# Volume per atom, maximum atomic spin moment and formation energy in crystals that contain niobium

Calculations with PBE in VASP give the volume per atom, maximum atomic spin moment and formation energy shown here. The set holds 12 crystals that contain niobium.

| crystal | structure | volume per atom (Å³) | max. spin moment of an atom (μB) | formation energy (eV/atom) |
|---|---|---|---|---|
| Li3NbFe3O8 | R-3m | 10.4 | 3.9 | -1.756 |
| TaNb4CrN6 | P3m1 | 10.5 | 0.7 | -1.001 |
| Nb3Mo3CN5 | P3m1 | 10.8 | 0.3 | -0.489 |
| Nb4NiP | P4/mcc | 15.9 | 0.0 | -0.452 |
| NbAlCo | Amm2 | 14.2 | 0.0 | -0.377 |
| Nb2Ni3Ge | P6_3/mmc | 13.6 | 0.5 | -0.336 |
| Ta3NbFe2C | Fd-3m | 14.3 | 1.6 | -0.311 |
| TaNb2FeC2 | P6_3/mmc | 12.9 | 1.9 | -0.293 |
| Nb9GaNi4 | I4/mcm | 15.9 | 0.0 | -0.195 |
| Nb3GaCo2 | Fd-3m | 15.0 | 0.0 | -0.185 |
| Ti3NbFe2B | Fd-3m | 13.9 | 0.0 | -0.182 |
| Nb2VMn8Al | P3m1 | 12.6 | 1.0 | -0.155 |

As a rule, a larger volume per atom goes with a smaller maximum atomic spin moment. Some crystals may not follow it. Take Ta3NbFe2C and Nb3Mo3CN5. Ta3NbFe2C has the larger volume per atom, 14.3 Å³ against 10.8 Å³. But its maximum atomic spin moment is larger, 1.6 μB against 0.3 μB. Of the crystals listed, 4 contain iron. On average their maximum atomic spin moment is 1.9 μB, against 0.3 μB for the rest. NbAlCo and Ta3NbFe2C have nearly the same volume per atom, 14.2 Å³ and 14.3 Å³. Their maximum atomic spin moment differs clearly: 0.0 μB against 1.6 μB.

Usually, PBE gives slightly larger volumes than measured. As a result, densities are slightly too low. Not all of these crystals may be possible to make. The calculations do not settle this, and some exist only on paper.